The following table gives calculated values of electron affinity, band gap and ionisation energy for 6 sheets that contain tin. The calculations were carried out in GPAW 26.7.0 at the LDA level. Before these calculations, the crystal structures had been relaxed with rev-vdW-DF2.

| crystal | form | electron affinity (eV) | band gap (eV) | ionisation energy (eV) |
|---|---|---|---|---|
| GeSnTe2 | single layer | 3.914 | 0.765 | 4.7 |
| Ge3SnSe4 | 2 layers | 4.058 | 0.846 | 4.9 |
| Sn2SbS2I3 | 2 layers | 4.477 | 0.826 | 5.3 |
| GeSnPCl | 2 layers | 4.628 | 1.014 | 5.6 |
| SnO | single layer | 3.184 | 2.483 | 5.7 |
| CdSnP2S6 | 2 layers | 4.185 | 1.503 | 5.7 |

Of all the crystals listed, SnO shows the largest band gap (2.483 eV) and GeSnTe2 the smallest (0.765 eV). A general tendency emerges from the data, in that a larger band gap is usually found in crystals with a higher ionisation energy. Not all crystals follow the trend, as Sn2SbS2I3 and Ge3SnSe4 show. The ionisation energy is higher for Sn2SbS2I3 (5.3 eV versus 4.9 eV), but the band gap of Sn2SbS2I3, 0.826 eV, is smaller than that of Ge3SnSe4, 0.846 eV. The 3 crystals that contain germanium have a mean band gap of 0.875 eV, while the remaining crystals average 1.604 eV.